**Crystals of three elements: calculated elastic constant C44 and Fermi velocity**

The table below contains 13 crystals of three elements, together with their elastic constant C44 and Fermi velocity as calculated in the unnamed code with r2SCAN.

| crystal | structure | C44 (GPa) | mean Fermi velocity (×10⁵ m/s) |
|---|---|---|---|
| NbVMo | I4mm | 5.53 | 4.40 |
| Cd2AsH | P4/mmm | 13.23 | 8.15 |
| AlNiAg2 | F-43m | 44.66 | 8.89 |
| Ti2RuMo | P4/mmm | 72.06 | 4.98 |
| TiAlW2 | P4/mmm | 79.28 | 4.40 |
| HfVB2 | P4/mmm | 89.88 | 6.64 |
| TiAlRu2 | Heusler | 98.99 | 3.42 |
| Al2CuRh | P4/mmm | 116.59 | 7.41 |
| FeRu2Sn | Heusler | 122.80 | 4.56 |
| Al2CuIr | P4/mmm | 124.87 | 7.40 |
| ZnFeCo2 | Heusler | 149.39 | 3.05 |
| TaWC2 | P4/mmm | 170.44 | 8.69 |
| TaRhRu2 | P4/mmm | 206.94 | 4.85 |

Of all crystals listed, AlNiAg2 has the highest Fermi velocity (8.89 ×10⁵ m/s), while ZnFeCo2 has the lowest (3.05 ×10⁵ m/s). Within this table, the elastic constant C44 and the Fermi velocity appear to be unrelated.